**Calculated density and mean nearest-neighbour distance of crystals of space group P2_1/c**

This table collects calculated density and mean nearest-neighbour distance for 11 crystals of space group P2_1/c, obtained with PET-OMAD-S as implemented in UPET 0.3.1. No calculation is needed for the mean atomic mass, which is determined by the formula.

```
crystal    mean atomic mass (u)  density (g/cm³)  mean nearest-neighbour distance (Å)
MgSc2GeO6                 28.28              4.7                               1.9393
K6Si2O7                   26.85              2.6                               2.0554
SrMgTe4                  103.72              5.2                               2.8947
WSe3                     105.19              7.9                               2.4500
OsAsS                     99.07             10.2                               2.3429
TaInSe2S2                 86.31              6.8                               2.4823
ZrNF                      41.41              5.5                               2.1328
ZrSe2                     83.06              6.1                               2.6654
Y2Si2O7                   31.45              4.1                               1.7456
CO2                       14.67              3.3                               1.3690
ZrHfSi2                   81.47              8.0                               2.5775
```

In general, a higher mean atomic mass goes with a higher density in this table, though not in every case. One case against the tendency: SrMgTe4, with a higher mean atomic mass than ZrHfSi2 (103.72 u against 81.47 u), has a density of 5.2 g/cm³, which is lower than the 8.0 g/cm³ of ZrHfSi2.

The lower density of SrMgTe4 comes from its volume per atom, 33.054 Å³ compared with 17.001 Å³ for ZrHfSi2. This outweighs its heavier atoms. An exception of the same kind is WSe3 compared with OsAsS. Here WSe3 has the higher mean atomic mass (105.19 u against 99.07 u for OsAsS), and its density is nevertheless lower (7.9 g/cm³ against 10.2 g/cm³). Why is WSe3 less dense than OsAsS despite heavier atoms? Each atom of WSe3 takes up 22.079 Å³, against 16.194 Å³ in OsAsS, and that accounts for the difference. Split by whether they contain oxygen, the crystals give mean values of density of 3.7 g/cm³ for the 4 that do and 7.1 g/cm³ for those that do not. For density, the extremes are OsAsS with 10.2 g/cm³ and K6Si2O7 with 2.6 g/cm³.